This table gathers calculated values of elastic constant C13 and Poisson's ratio for 10 crystals that contain zinc. The calculations used HSE06 and were run in the unnamed plane-wave code.

| crystal | structure | C13 (GPa) | Poisson's ratio |
|---|---|---|---|
| HfZn3Al3 | R-3m | 33.9 | 0.230 |
| ZnAl2Te4 | P-42m | 24.4 | 0.246 |
| HfZn3Ga3 | R-3m | 31.4 | 0.246 |
| Y3Zn2Ag | P4/mmm | 46.2 | 0.267 |
| Y3Zn2Pd | P4/mmm | 47.1 | 0.280 |
| ZrZnN2 | P3m1 | 91.8 | 0.296 |
| ZnSe | R3m | 35.3 | 0.299 |
| ZnSnO3 | R3c | 127.1 | 0.308 |
| Zn2SeO | P-4m2 | 75.7 | 0.335 |
| MgZn3C4N8 | R-3m | 74.2 | 0.367 |

Crystals with a higher elastic constant C13 tend to have a higher Poisson's ratio as well. For Y3Zn2Pd and ZnSe the pattern is reversed: Y3Zn2Pd leads in elastic constant C13 (47.1 GPa against 35.3 GPa), yet its Poisson's ratio is lower (0.280 against 0.299). In this set, the elastic constant C13 spans 24.4 GPa (ZnAl2Te4) to 127.1 GPa (ZnSnO3).